### The formation energy and band gap of crystals of space group Pnma

The table lists the formation energy and band gap of 11 crystals of space group Pnma. The values were calculated with PBE in VASP 6.6.1. Unlike the other values, the mean atomic mass follows directly from the formula.

\begin{tabular}{lrrr}
\hline
crystal & formation energy (eV/atom) & band gap (eV) & mean atomic mass (u) \\
\hline
CsI3 & -0.989 & 1.9 & 128.4 \\
Pd2Ge & -0.511 & 0.0 & 95.2 \\
PbF2 & -2.371 & 4.4 & 81.7 \\
CoPdAs & -0.314 & 0.0 & 80.1 \\
CsAlBr4 & -1.558 & 4.2 & 79.9 \\
Mo3C2 & -0.069 & 0.0 & 62.4 \\
TiCu & -0.031 & 0.0 & 55.7 \\
MgRuO3 & -1.618 & 0.0 & 34.7 \\
CaSeO3 & -1.888 & 4.2 & 33.4 \\
YAlO3 & -3.338 & 5.6 & 32.8 \\
LiMgP & -0.713 & 0.6 & 20.7 \\
\hline
\end{tabular}

Of the crystals in the table, TiCu has the highest formation energy, at -0.031 eV/atom. YAlO3 has the lowest, at -3.338 eV/atom. The table shows a tendency. The larger the band gap, the lower the formation energy, in most cases. Compare LiMgP and MgRuO3. The band gap is 0.6 eV for LiMgP and 0.0 eV for MgRuO3. The formation energy is -0.713 eV/atom for LiMgP and -1.618 eV/atom for MgRuO3. So LiMgP has the larger band gap but the higher formation energy. The mean formation energy is -2.281 eV/atom for the 3 crystals that contain oxygen. It is -0.820 eV/atom for the rest.